## Band gaps, calculated for crystals that contain strontium

This table holds calculated band gaps for 14 crystals that contain strontium. The method was r2SCAN+D3(BJ), and the program was VASP 6.6.1. Before these calculations, all structures had been relaxed with PBEsol. Unlike the other columns, mean atomic mass is taken from the formula, not calculated.

\begin{tabular}{lrrr}
\hline
crystal & structure & mean atomic mass (u) & band gap (eV) \\
\hline
Sr2CaF6 & Immm & 36.6 & 7.72 \\
SrCl2 & Pnnm & 52.8 & 6.06 \\
BaSrP4O12 & P2/m & 30.0 & 5.84 \\
SrCaO2 & P4/mmm & 39.9 & 3.82 \\
SrCaO2 & Pnma & 39.9 & 3.72 \\
SrCaO2 & P-6m2 & 39.9 & 3.57 \\
SrCaSn2O6 & P4/mmm & 46.1 & 2.42 \\
Sr2PH & P3m1 & 51.8 & 1.79 \\
SrCaCd4Sb4 & P-3m1 & 106.4 & 0.46 \\
SrInPb & Pnma & 136.5 & 0.00 \\
Sr2N & R-3m & 63.1 & 0.00 \\
SrInSn & Pnma & 107.0 & 0.00 \\
SrCd2Ag & P4/mmm & 105.1 & 0.00 \\
SrIn2Ag & P4/mmm & 106.3 & 0.00 \\
\hline
\end{tabular}

A larger band gap tends to go with a lower mean atomic mass, with some exceptions. An exception is SrCl2. Its band gap, 6.06 eV, is larger than that of SrCaO2 (P-6m2), 3.57 eV, but its mean atomic mass, 52.8 u, is higher than the 39.9 u of SrCaO2 (P-6m2). Mean atomic mass values of 106.4 u for SrCaCd4Sb4 and 63.1 u for Sr2N give another exception: the mean atomic mass of SrCaCd4Sb4 is higher, although its band gap is larger (0.46 eV against 0.00 eV). Mean band gap: 0.00 eV for the 3 crystals that contain indium, 3.22 eV for the others.